The table lists the elastic constant C11 and elastic constant C44 of 9 crystals that contain carbon. All values were calculated with PET-MAD-S 1.6 in UPET 0.3.1.

```
crystal            C11 (GPa)  C44 (GPa)
TiSi2C3 (P6_3mc)       401.2       81.3
SiC (P6_3mc)           457.6      147.7
HfTi2CN2 (I4mm)        465.5      137.5
BaCd2TeC (P3m1)         77.6       30.9
Hf5C2N3 (I4/mmm)       419.8      131.9
Ta2NbW2C5 (R-3m)       460.8      194.9
Zr2RuC (P6_3/mmc)      304.1       63.5
Ta3NbC2 (P3m1)         413.2       80.7
Ca2Y2P2C (P-6m2)       104.1       20.1
```

A higher elastic constant C11 usually goes with a higher elastic constant C44 in this table. Not all pairs follow the trend. HfTi2CN2 has a higher elastic constant C11 than SiC (465.5 GPa vs. 457.6 GPa). Its elastic constant C44 is lower, though: 137.5 GPa vs. 147.7 GPa. The elastic constant C44 is highest for Ta2NbW2C5 and lowest for Ca2Y2P2C. The two values are 194.9 GPa and 20.1 GPa.